### Point defects in crystals that contain nickel, calculated defect formation energy and outward shift of the neighbours

The table lists defect formation energy and outward shift of the neighbours for 11 point defects in crystals that contain nickel. All values were calculated with PBEsol in VASP.

| crystal | crystal structure | defect | defect formation energy (eV) | mean outward shift of neighbours (Å) |
|---|---|---|---|---|
| CoNiSi4 | Pmmn | Si-on-Co antisite, cell of 24 atoms | 3.92 | 0.114 |
| Al5Ni | P2/m | Ni-on-Al antisite (next to 8 Al and 4 Ni), cell of 36 atoms | -0.17 | -0.039 |
| NiCu3 | Cmmm | Cu-on-Ni antisite, cell of 32 atoms | -0.02 | 0.010 |
| BaNiSe2 | R-3m | Ni vacancy, cell of 31 atoms | 0.81 | 0.161 |
| ZrZnNi4 | F-43m | Zr-on-Zn antisite, cell of 24 atoms | -0.03 | 0.021 |
| NiRu | R-3m | Ru vacancy, cell of 31 atoms | 1.68 | -0.041 |
| NiTeSe | P3m1 | Se-on-Te antisite, cell of 27 atoms | -0.03 | -0.045 |
| LaMgNi4 | F-43m | Mg-on-Ni antisite, cell of 24 atoms | 0.64 | 0.054 |
| NiAs2 | C2/c | Ni vacancy, cell of 29 atoms | 1.67 | -0.114 |
| Al2NiRu | P4/mmm | Ru vacancy, −3% biaxial strain in the (001) plane, cell of 31 atoms | 1.80 | -0.042 |
| YAlNi | P-62m | Al-on-Ni antisite (9-fold site), cell of 27 atoms | 0.44 | 0.073 |

We find no clear trend of the outward shift of the neighbours with the defect formation energy in this set. The largest outward shift of the neighbours is found for the Ni vacancy in BaNiSe2, with 0.161 Å. The smallest is found for the Ni vacancy in NiAs2, with -0.114 Å. Each defect is neutral. Its energy assumes that atoms are exchanged with the pure elements.